Work function and density of states near the Fermi level for sheets that contain selenium

This page gathers work function and density of states near the Fermi level for 14 sheets that contain selenium. None of these numbers are measured. They come from PBEsol calculations run in GPAW. Before running these calculations, we relaxed all structures with PBE+D3(BJ).

```
crystal                      form  work function (eV)  DOS within 0.2 eV of the Fermi level (states/eV per atom)
TaWSe4               single layer                5.31                                                      0.536
TiSe2                    2 layers                5.41                                                      0.284
HfVSe4                   2 layers                5.41                                                      0.466
NbSe2                    2 layers                5.59                                                      0.869
HfTeSe                   5 layers                4.95                                                      0.225
TaNbSe2S2            single layer                5.77                                                      0.712
ZrTeSe       parallel, Se over Te                4.99                                                      0.258
VSnSe4                   2 layers                5.37                                                      0.476
ZrSnSe4              single layer                5.78                                                      0.212
ZrHf2Te3Se3              2 layers                4.98                                                      0.204
TiSnSe4              single layer                5.76                                                      0.215
TaMoSe4              single layer                5.45                                                      0.591
TaSe2                    4 layers                5.50                                                      0.784
TiSnSe2S2                2 layers                5.90                                                      0.244
```

The work function ranges from 4.95 eV for HfTeSe up to 5.90 eV for TiSnSe2S2. In this table there is no clear relation between density of states near the Fermi level and work function. The mean work function is 4.97 eV for the 3 crystals that contain tellurium and 5.57 eV for all others.